For each of 9 crystals that contain zinc, the table gives the density, volume per atom, formation energy and band gap, computed with r2SCAN using the unnamed code.

```
crystal       structure  density (g/cm³)  volume per atom (Å³)  formation energy (eV/atom)  band gap (eV)
ZnAl3GaCdO8         R3m              5.3                 10.20                      -2.562            3.5
ZnAlTlO4            R3m              7.3                 11.75                      -1.873            1.4
ZnPt3O4           Pm-3n             12.5                 11.82                      -0.559            0.0
ZnS2O5             Pbcn              3.5                 12.48                      -1.235            3.8
Zn3Al        Cu3Au type              6.2                 14.86                       0.044            0.0
TbYZn4           P6/mmm              7.1                 19.85                      -0.392            0.0
ZnAu2SnSe3S          Cm              7.0                 25.10                      -0.295            0.2
ZnTlAsSe            R3m              6.5                 26.90                      -0.318            0.0
Zn3CdTe4         P6_3mc              5.6                 30.16                      -0.553            1.6
```

A larger volume per atom tends to go with a higher formation energy in this table. The comparison of Zn3CdTe4 with Zn3Al goes against the trend. With 30.16 Å³ to 14.86 Å³, Zn3CdTe4 has the larger volume per atom, but with -0.553 eV/atom to 0.044 eV/atom, its formation energy is the lower of the two. Averaged over the 4 crystals that contain oxygen, the formation energy is -1.557 eV/atom. For the others, it is -0.303 eV/atom.